## Calculated maximum gap near the Fermi level and change in volume per atom for arsenic-doped crystals that contain sulfur

Here are 18 arsenic-doped crystals that contain sulfur with their maximum gap near the Fermi level and change in volume per atom. These values come from GFN1-xTB calculations run in tblite.

| crystal | crystal structure | defect | max. gap near the Fermi level (eV) | change in volume (%) |
|---|---|---|---|---|
| Mo2Se3S | Pmn2_1 | As-doped, cell of 24 atoms | 0.663 | -3.5 |
| WMo3Se3S5 | Pm | As-doped, cell of 24 atoms | 0.989 | -3.0 |
| W2Mo2Se7S | Pm | As-doped, cell of 24 atoms | 0.743 | -2.9 |
| Mo4TeSe4S3 | Cm | As-doped, cell of 24 atoms | 0.408 | -2.9 |
| W3MoSe3S5 | Cm | As-doped, cell of 24 atoms | 0.914 | -2.9 |
| WMoSe2S2 | P-6m2 | As-doped, cell of 24 atoms | 0.350 | -2.8 |
| MoSeS | Cm | As-doped, cell of 24 atoms | 0.669 | -2.7 |
| Mo4Se7S | P3m1 | As-doped, cell of 36 atoms | 0.429 | -2.4 |
| W3MoS8 | Pmm2 | As-doped, cell of 24 atoms | 0.975 | -2.1 |
| W2Se3S | P3m1 | As-doped, cell of 24 atoms | 0.302 | -2.0 |
| WMoS4 | R3m | As-doped, +1% biaxial strain in the (0001) plane, cell of 24 atoms | 0.420 | -2.0 |
| WS2 | P6_3/mmc | As-doped, +3% biaxial strain in the (0001) plane, cell of 24 atoms | 0.558 | -1.9 |
| WMoSeS3 | P3m1 | As-doped, cell of 24 atoms | 0.909 | -1.8 |
| W4Se7S | P3m1 | As-doped, cell of 36 atoms | 0.469 | -1.8 |
| W3MoSe4S4 | P3m1 | As-doped, cell of 36 atoms | 0.267 | -1.6 |
| W4SeS7 | P3m1 | As-doped, cell of 48 atoms | 1.045 | -1.4 |
| MoS2 | P6_3/mmc | As-doped, +3.6% biaxial strain in the (0001) plane, cell of 24 atoms | 0.697 | -1.3 |
| WSeS | P3m1 | As-doped, cell of 48 atoms | 0.652 | -1.1 |

Sorting by maximum gap near the Fermi level doesn't put the change in volume per atom values in any recognisable order for this table. Although As-doped W3MoSe3S5 and As-doped WMoSeS3 nearly match in maximum gap near the Fermi level (0.914 eV, 0.909 eV), their change in volume per atom values of -2.9 % and -1.8 % are clearly apart.